Crystals that contain zinc: volume per atom and density

The table below lists the volume per atom and density of 17 crystals that contain zinc. All values were calculated with rigid-ion Morse using LAMMPS.

```
crystal,structure,volume per atom (Å³),density (g/cm³)
Mg3ZnO4,P-43m,12.00,3.50
Ca3ZnO4,R-3m,12.45,4.16
MgZnO2,R3m,11.88,4.25
Mg3Zn5O8,Amm2,12.32,4.45
CaZn2O3,I-4m2,13.58,4.46
Mg3ZnO4,C2/c,9.41,4.46
Ti3Zn2O8,R-3m,11.36,4.53
Mg3Zn5O8,P3m1,11.79,4.65
CaZnO2,P4/mmm,11.84,4.82
MgZn3O4,R3m,11.77,5.02
MgZn3O4,P3m1,11.73,5.03
TiZnO3,R3c,10.11,5.29
MgZn3O4,Imm2,10.88,5.43
Zn2SiO4,spinel,9.38,5.64
Zn2SiSnO6,R-3,10.31,6.02
MgZn3O4,P4/mmm,9.17,6.44
MnZnSn2O6,R3,11.67,6.45
```

Among the crystals in the table, CaZn2O3 has the largest volume per atom (13.58 Å³), and MgZn3O4 (P4/mmm) has the smallest volume per atom (9.17 Å³). Crystals with a larger volume per atom tend to have a lower density. An exception is MgZn3O4 (P3m1). Its volume per atom (11.73 Å³) is larger than that of Mg3ZnO4 (C2/c) (9.41 Å³), while its density (5.03 g/cm³) is higher than that of Mg3ZnO4 (C2/c) (4.46 g/cm³). The mean atomic mass of MgZn3O4 (P3m1) is 36 u, while that of Mg3ZnO4 (C2/c) is 25 u. Because density is mean atomic mass over volume per atom, this larger mass is what makes MgZn3O4 (P3m1) the denser of the two, despite its larger volume per atom. The volume per atom is almost the same for CaZnO2 and MnZnSn2O6, at 11.84 Å³ and 11.67 Å³. Their densities, 4.82 g/cm³ and 6.45 g/cm³, differ clearly. On average, the volume per atom is 12.62 Å³ for the 3 crystals that contain calcium and 10.98 Å³ for the rest.